### Electron affinity, mean nearest-neighbour distance and band gap: films that contain oxygen

Each of the 12 films that contain oxygen in this table has its electron affinity, mean nearest-neighbour distance and band gap given, calculated with PBEsol in Quantum ESPRESSO 7.5.

| crystal | crystal structure | film | electron affinity (eV) | mean nearest-neighbour distance (Å) | band gap (eV) |
|---|---|---|---|---|---|
| AlInCdO4(11-20) | R3m | 6.6 Å | 4.811 | 1.96 | 1.34 |
| HfO2(100) | – | 7 Å, O at the surface | 2.033 | 2.01 | 3.74 |
| Ba2YNbO6(110) | Fm-3m | 5.9 Å | 2.685 | 2.11 | 2.39 |
| Ba2LaSbO6(010) | C2/m | 6.1 Å | 2.535 | 2.15 | 2.03 |
| TiO2(001) | – | 12 Å, O at the surface | 4.809 | 1.93 | 1.39 |
| Al2CO(11-20) | P-6m2 | 8.6 Å | 2.918 | 1.94 | 2.26 |
| InCuO2(11-20) | P6_3/mmc | 5.0 Å | 4.281 | 1.88 | 0.34 |
| V2O5(010) | – | 12 Å, O at the surface | 5.440 | 1.69 | 1.22 |
| SrMgO2(001) | Pnma | 10.8 Å | 2.702 | 2.09 | 2.90 |
| MgTi2O5(001) | Cmcm | 15.0 Å | 3.862 | 1.86 | 2.26 |
| CaAl2O4(010) | P2_1/m | 9.4 Å | 1.435 | 1.94 | 4.03 |
| GaAuO3(010) | Cc | 12.5 Å | 4.968 | 1.91 | 1.36 |

The mean nearest-neighbour distance ranges from 1.69 Å for V2O5(010) up to 2.15 Å for Ba2LaSbO6(010). Crystals with a larger electron affinity mostly have a smaller mean nearest-neighbour distance. SrMgO2(001) and CaAl2O4(010) go against this. SrMgO2(001) has the larger electron affinity, 2.702 eV to 1.435 eV, while its mean nearest-neighbour distance of 2.09 Å is larger than the 1.94 Å of CaAl2O4(010). AlInCdO4(11-20) against MgTi2O5(001) is another exception. AlInCdO4(11-20) has the larger electron affinity, 4.811 eV against 3.862 eV, yet its mean nearest-neighbour distance is larger: 1.96 Å against 1.86 Å.